## Crystals of space group Aem2 that contain sulfur: lattice parameter c, volume per atom and lattice parameter b

Listed below are the lattice parameter c, volume per atom and lattice parameter b of 8 crystals of space group Aem2 that contain sulfur. All values were obtained from PET-MAD-S 1.6 calculations in UPET.

| crystal | c (Å) | volume per atom (Å³) | b (Å) |
|---|---|---|---|
| Mg2AlAgS4 | 11.40 | 22.0 | 7.864 |
| CdAg2SnSe2S2 | 11.60 | 26.6 | 8.613 |
| AlGaAg2S4 | 10.85 | 21.6 | 7.848 |
| ZnGa2S4 | 10.41 | 21.0 | 7.508 |
| ZnCu2GeS4 | 10.53 | 18.6 | 7.523 |
| Ag2GePbS4 | 14.32 | 24.8 | 7.574 |
| CdCu2GeS4 | 10.86 | 19.8 | 7.619 |
| GaCuTeS | 11.45 | 22.9 | 7.974 |

The lattice parameter c tends to increase with the volume per atom: crystals whose volume per atom is larger mostly have a larger lattice parameter c. One deviation concerns CdAg2SnSe2S2 and Ag2GePbS4: with 26.6 Å³ against 24.8 Å³, CdAg2SnSe2S2 has the larger volume per atom, yet its lattice parameter c, 11.60 Å, is smaller than the 14.32 Å of Ag2GePbS4. The largest lattice parameter c in the table is found for Ag2GePbS4, with 14.32 Å. The smallest lattice parameter c is that of ZnGa2S4, with 10.41 Å.